Here are the volume per atom and bulk modulus of 14 crystals that contain lithium, as obtained from SevenNet-0+D3(BJ) calculations with SevenNet.

| crystal | structure | volume per atom (Å³) | bulk modulus (GPa) |
|---|---|---|---|
| Li3PSeS3 | Cm | 19.26 | 29 |
| Li2AlGaO4 | C222_1 | 10.90 | 92 |
| Li8SiGeO8 | Amm2 | 9.23 | 89 |
| KLiBi2O6 | R3 | 13.85 | 85 |
| NaLiTa2O6 | Pmm2 | 12.48 | 167 |
| SrLi3GaTe4 | P-43m | 30.73 | 25 |
| LiInBr4 | Cmmm | 28.10 | 21 |
| SrLi3InTe4 | P-43m | 32.76 | 26 |
| LiTaO2 | P6_3/mmc | 9.45 | 181 |
| KNa4LiSb2 | R-3m | 28.58 | 20 |
| LiTa2AuO6 | R3 | 11.70 | 116 |
| LiBiO3 | R-3 | 12.48 | 71 |
| LiTi2BiO6 | P4/mmm | 11.54 | 185 |
| SrLi3ScTe4 | P-43m | 32.80 | 28 |

LiTi2BiO6 has the highest bulk modulus in the table at 185 GPa, and KNa4LiSb2 the lowest bulk modulus at 20 GPa. There is a tendency for the bulk modulus to be lower where the volume per atom is larger. Compare NaLiTa2O6 with Li8SiGeO8: at 12.48 Å³ against 9.23 Å³, the volume per atom of NaLiTa2O6 is larger, while its bulk modulus of 167 GPa is higher than the 89 GPa of Li8SiGeO8. The same happens with SrLi3ScTe4 and LiInBr4. Although SrLi3ScTe4 has the larger volume per atom, 32.80 Å³ against 28.10 Å³, its bulk modulus of 28 GPa is higher than that of LiInBr4, which is 21 GPa.